## Calculated band gap, formation energy and mean nearest-neighbour distance of crystals that contain lead

The table below lists the band gap, formation energy and mean nearest-neighbour distance of 19 crystals that contain lead, as I calculated them with r2SCAN in VASP. No calculation was needed for the mean atomic mass, since the formula fixes it.

```
crystal,band gap (eV),formation energy (eV/atom),mean nearest-neighbour distance (Å),mean atomic mass (u)
MoPb2O5 (C2/m),3.066,-1.8373,1.98,73.79
TiPbBi2O6 (Pmm2),1.791,-1.7833,2.07,76.90
Hf2TiPb3O9 (P4/mmm),2.080,-2.7296,2.17,78.03
Ge2PbC (P-6m2),0.000,0.6319,2.19,91.12
BaZr2PbO6 (Pmm2),3.886,-3.2004,2.19,62.30
Y2Pb2O7 (Fd-3m),0.000,-2.0451,2.28,64.02
Ba3PbO4 (Amm2),2.225,-2.4553,2.52,85.40
Cd5PbS6 (Cm),1.411,-0.7171,2.56,80.13
CdPbAsP (P-4),0.000,-0.0237,2.62,106.38
CaPbP2 (I-42d),1.029,-0.3766,2.66,77.31
Mg4PbSb2P2 (P4/mmm),0.000,-0.3070,2.68,67.77
Cd3HgPb2Te4Se2 (Cm),1.139,-0.4783,2.77,135.05
Pb2IN (R-3m),0.000,0.0523,2.82,138.83
Cs2CdPbCl6 (P4/mmm),1.666,-1.7527,2.89,79.81
Sn2Pb3S5 (C2/m),0.165,-0.5604,2.91,101.93
CdPbTe2 (P3m1),1.062,-0.4035,2.91,143.70
CdSiPb (P6_3/mmc),0.000,0.4654,2.96,115.90
Pb5Se3S2 (C2/m),0.675,-0.6750,3.02,133.70
Pb4Te3Se (P4/mmm),0.650,-0.5348,3.18,161.32
```

I find that a larger mean nearest-neighbour distance usually goes with a higher mean atomic mass here. I note Mg4PbSb2P2 and Ge2PbC as one departure from the rule. The mean nearest-neighbour distance of Mg4PbSb2P2 (2.68 Å) is larger than that of Ge2PbC (2.19 Å), and still its mean atomic mass, 67.77 u, is lower than 91.12 u. Of the crystals listed, Pb4Te3Se has the largest mean nearest-neighbour distance (3.18 Å) and MoPb2O5 the smallest mean nearest-neighbour distance (1.98 Å).